### Calculated densities of states near the Fermi level of crystals of space group P4/mmm

For 12 crystals of space group P4/mmm, the densities of states near the Fermi level were computed with PBE. The program used was CP2K 2026.2. The table summarises the results. The geometry of each crystal was fixed in advance by a relaxation with r2SCAN. The mean atomic mass is included for comparison. It is fixed by the formula and is not a computed result.

| crystal | mean atomic mass (u) | DOS within 0.2 eV of the Fermi level (states/eV per atom) |
|---|---|---|
| YAl2InAs4 | 69.67 | 0.34 |
| SrHfTi2O6 | 45.78 | 0.45 |
| MgPbF6 | 43.19 | 0.34 |
| Ga2CuIr | 98.80 | 0.37 |
| Ti2Al2RhRu3 | 69.48 | 0.33 |
| CsHg4As3 | 145.00 | 0.29 |
| La2SnPbO6 | 69.97 | 0.29 |
| NbSnPb2O6 | 72.20 | 0.37 |
| SrZrTi2O6 | 37.06 | 0.48 |
| CsCu4As3 | 76.48 | 0.50 |
| ZrTaC2 | 74.05 | 0.28 |
| RuMo | 98.51 | 1.02 |

If we compare density of states near the Fermi level and mean atomic mass, no consistent pattern emerges in this set. Among these crystals, the density of states near the Fermi level is highest for RuMo and lowest for ZrTaC2, with values of 1.02 states/eV per atom and 0.28 states/eV per atom respectively.

It should be kept in mind that such calculations cannot show whether every one of these crystals can be made, and some of them exist only on paper.